## Crystals that contain tantalum and their calculated minimum direct gap, volume per atom, effective electron mass and density

The table below lists the minimum direct gap, volume per atom, effective electron mass and density of 7 crystals that contain tantalum, all calculated with r2SCAN in VASP.

```
crystal                minimum direct gap (eV)  volume per atom (Å³)  electron mass (mₑ)  density (g/cm³)
TaIrSi (half-Heusler)                    1.757                17.302               0.266             12.8
LiTa2AgO6 (Cmmm)                         1.934                11.839               0.443              8.0
TaBiO4 (Cmmm)                            2.110                14.202               0.672              8.8
KTaO3 (Pnma)                             2.232                15.222               0.925              5.8
Ta3NbO10 (Pmm2)                          2.910                12.459               0.602              7.6
Ba3CaTa2O9 (P6_3/mmc)                    4.171                15.641               0.909              6.8
Mg4Ta2O9 (P-3c1)                         4.792                10.744               1.275              6.2
```

The density is highest for TaIrSi, at 12.8 g/cm³, and lowest for KTaO3, at 5.8 g/cm³. The density and the effective electron mass tend to move in opposite directions: crystals with a higher density usually have a smaller effective electron mass. TaBiO4 and LiTa2AgO6 go against the tendency. Although the density of TaBiO4 is higher (8.8 g/cm³ versus 8.0 g/cm³), its effective electron mass is larger than that of LiTa2AgO6 (0.672 mₑ versus 0.443 mₑ).